The table lists the mean nearest-neighbour distance and density of 14 crystals of space group C2/m, calculated with r2SCAN in VASP. The values of mean atomic mass derive from the composition, not from the calculations.

```
crystal    mean atomic mass (u)  mean nearest-neighbour distance (Å)  density (g/cm³)
Ti3WO8                    37.95                                1.970             5.86
Ga3AlN4                   36.52                                2.062             6.64
Sr4CoCuN4                 52.90                                2.086             4.81
KHgTe                    122.43                                3.069             5.65
MgVO2                     26.81                                2.085             4.66
Ca2I3Br                   90.13                                3.028             3.76
Ga2PN                     46.11                                1.901             4.90
Al2WMo                    83.44                                2.690             9.14
Y3Sc4N7                   38.90                                2.295             5.03
Ta2O5                     63.13                                1.873             5.99
Mg2C3                     16.93                                1.687             2.60
WMo3                     117.92                                2.733            12.42
TiTa4Mo                  144.60                                2.756            13.74
ZrMo5N6                   54.58                                2.164             8.74
```

The table shows a tendency for mean nearest-neighbour distance and mean atomic mass to increase together: where the mean nearest-neighbour distance is larger, the mean atomic mass is mostly higher. The tendency does not hold for MgVO2 and Ta2O5. Although MgVO2 has a larger mean nearest-neighbour distance (2.085 Å, against 1.873 Å for Ta2O5), its mean atomic mass of 26.81 u is lower than the 63.13 u of Ta2O5. Among the crystals listed, KHgTe has the largest mean nearest-neighbour distance (3.069 Å) and Mg2C3 the smallest (1.687 Å).